Calculated band gap, mean nearest-neighbour distance and electron affinity for films with (100) faces

Calculated here with PBE in the unnamed plane-wave code: band gap, mean nearest-neighbour distance and electron affinity of 11 films with (100) faces, one row per crystal.

```
crystal          crystal structure                     film  band gap (eV)  mean nearest-neighbour distance (Å)  electron affinity (eV)
Sr2NiMoO6(100)                I4/m                   11.1 Å          0.191                               2.0001                   4.748
Sn4PbTe4Se(100)               I4mm                    6.8 Å          0.251                               2.8719                   4.144
Ga3As2P(100)                 I-4m2                    8.0 Å          1.108                               2.4169                   3.939
Ga2InAs3(100)                 Imm2                    8.2 Å          1.001                               2.5041                   3.936
Al9SbAs2N6(100)                  –  10 Å, Sb at the surface          1.338                               1.9787                   3.788
Ta2O5(100)                    Cmmm                    5.8 Å          2.317                               1.9248                   3.758
Sc4Se2SO3(100)                  C2                    4.4 Å          1.767                               2.1696                   3.645
Sc3Al2N5(100)                 C2/m                   13.9 Å          0.976                               2.0390                   3.525
Y2ScInN4(100)                I-4m2                    7.2 Å          1.063                               2.3019                   2.621
Al2BN3(100)                 Cmc2_1                   13.4 Å          2.866                               1.6946                   2.049
LaClO(100)                  P4/nmm                   10.3 Å          3.987                               2.5838                   1.631
```

Looking down the electron affinity column, the values run from 1.631 eV for LaClO(100) to 4.748 eV for Sr2NiMoO6(100). Sorting by electron affinity roughly reverses the order by band gap, with a larger electron affinity usually meaning a smaller band gap. Compared with Sc3Al2N5(100), Ga3As2P(100) has a larger electron affinity, 3.939 eV against 3.525 eV, and nevertheless a larger band gap, 1.108 eV against 0.976 eV.